Comparison of crystals of four elements by Young's modulus and formation energy

The 8 crystals of four elements in the table were treated with PBEsol in the unnamed code, and their Young's modulus and formation energy are given as calculated.

| crystal | structure | Young's modulus (GPa) | formation energy (eV/atom) |
|---|---|---|---|
| AlGa2Cu3S6 | C2/m | 59.27 | -0.508 |
| Zn2CdHgS4 | Pm | 62.34 | -0.593 |
| Sc2TiSiO7 | Cm | 153.88 | -3.294 |
| MgHfTiO5 | Amm2 | 177.92 | -3.183 |
| Ti2Pt2SiGe | R3m | 182.35 | -0.942 |
| Ba2NbFeO6 | P4/mmm | 219.34 | -2.594 |
| MnCoIrSi | F-43m | 235.80 | -0.425 |
| K3Ta2NbO9 | P4/mmm | 311.62 | -2.690 |

Among these crystals, the Young's modulus is highest for K3Ta2NbO9 (311.62 GPa) and lowest for AlGa2Cu3S6 (59.27 GPa). The Young's modulus and the formation energy show no clear relation in this table.